Below are the Fermi velocity and density of states near the Fermi level of 8 elemental crystals. The calculations used WC as implemented in Quantum ESPRESSO. All structures had been relaxed beforehand with PBEsol.

\begin{tabular}{lrr}
\hline
crystal & mean Fermi velocity (×10⁵ m/s) & DOS within 0.2 eV of the Fermi level (states/eV per atom) \\
\hline
Ta (bcc) & 6.152 & 1.3 \\
Cu (I4/mmm) & 10.755 & 0.3 \\
Sn (I4/mmm) & 15.108 & 0.6 \\
Ni (I4/mmm) & 3.253 & 1.4 \\
Al (fcc) & 14.980 & 0.4 \\
Pd (fcc) & 2.976 & 2.1 \\
Bi (bcc) & 13.723 & 0.6 \\
Pb (fcc) & 14.240 & 0.5 \\
\hline
\end{tabular}

Pd has the highest density of states near the Fermi level in the table, 2.1 states/eV per atom, and Cu has the lowest density of states near the Fermi level, 0.3 states/eV per atom. Compared pair by pair, the crystal whose density of states near the Fermi level is higher usually has the lower Fermi velocity. Sn and Cu go against this tendency. Sn has the higher density of states near the Fermi level (0.6 states/eV per atom against 0.3 states/eV per atom), yet its Fermi velocity is higher: 15.108 ×10⁵ m/s against 10.755 ×10⁵ m/s.